This table gives computed band gaps for 6 crystals of two elements. The calculations used LDA as implemented in GPAW with local orbitals. The geometries come from an earlier relaxation with PBE+D3(BJ). The mean atomic mass follows from the composition. It is not an output of the calculations.

```
crystal           mean atomic mass (u)  band gap (eV)
CdCl2 (fluorite)                  61.1           1.21
Bi2Te3 (R-3m)                    160.2           0.22
ZrBr4 (P2/c)                      82.2           2.57
ZrCl4 (P2/c)                      46.6           3.36
VS2 (CdI2 type)                   38.4           0.00
ZrI4 (P2/c)                      119.8           1.61
```

Among these crystals, the band gap is largest for ZrCl4 (3.36 eV). It is smallest for VS2 (0.00 eV). We find no clear trend between the mean atomic mass and the band gap. The 3 crystals that contain zirconium have a mean band gap of 2.51 eV. The remaining crystals average 0.48 eV. Moving one element down its group gives ZrCl4 3.36 eV, ZrBr4 2.57 eV, ZrI4 1.61 eV. The band gap decreases steadily.